**Crystals that contain hafnium: maximum atomic spin moment and formation energy**

Here are maximum atomic spin moment and formation energy for 17 crystals that contain hafnium. The calculations used PBE and were carried out in VASP 6.6.1. The mean atomic mass follows directly from the formula of each crystal.

```
crystal,structure,mean atomic mass (u),max. spin moment of an atom (μB),formation energy (eV/atom)
Hf10NiBi5,I422,180.5,0.00,-0.14
Hf4CoP,P4/mcc,134.0,0.00,-0.63
ZrHfNiGe4,Cmcm,88.4,0.00,-0.54
HfCr6Ge6,P6/mmm,71.2,0.00,-0.16
Hf4Co4Ge7,I4/mmm,97.2,0.00,-0.55
Hf2Ni2Sn,P4_2/mnm,118.6,0.00,-0.58
HfFeSi,Pnma,87.5,0.00,-0.77
BaHfTi2O6,P4/mmm,50.8,0.07,-2.70
HfCrFeGe2,Pbcm,86.3,0.25,-0.32
Hf4Ti4In15Co7,Imm2,101.3,0.59,-0.08
HfTiTaO6,Imm2,55.9,0.80,-2.92
HfTi2VO8,Pmmm,37.8,1.01,-2.94
Hf3Ti6Fe4As,P6_3/mmc,80.1,1.12,-0.30
Hf3Mn2AlC5,P6_3/mmc,66.6,1.29,-0.47
Ca2HfRuO6,C2/m,45.6,1.41,-2.59
HfCrWC3,P3m1,75.1,1.98,-0.25
HfCr2N3,I4/mmm,54.1,2.69,-0.86
```

- The mean atomic masses mostly run against the maximum atomic spin moments. A crystal with a larger maximum atomic spin moment usually has a lower mean atomic mass.
- Hf4Ti4In15Co7 and HfCr6Ge6 run against this tendency. The maximum atomic spin moment of Hf4Ti4In15Co7 is larger, at 0.59 μB against 0.00 μB. Yet its mean atomic mass is higher, at 101.3 u against 71.2 u.
- Hf3Ti6Fe4As and BaHfTi2O6 are a further exception. Hf3Ti6Fe4As has the larger maximum atomic spin moment, at 1.12 μB against 0.07 μB. Its mean atomic mass is still higher, at 80.1 u against 50.8 u.
- The 3 crystals that contain nickel have a mean maximum atomic spin moment of 0.00 μB. The others have a mean of 0.80 μB.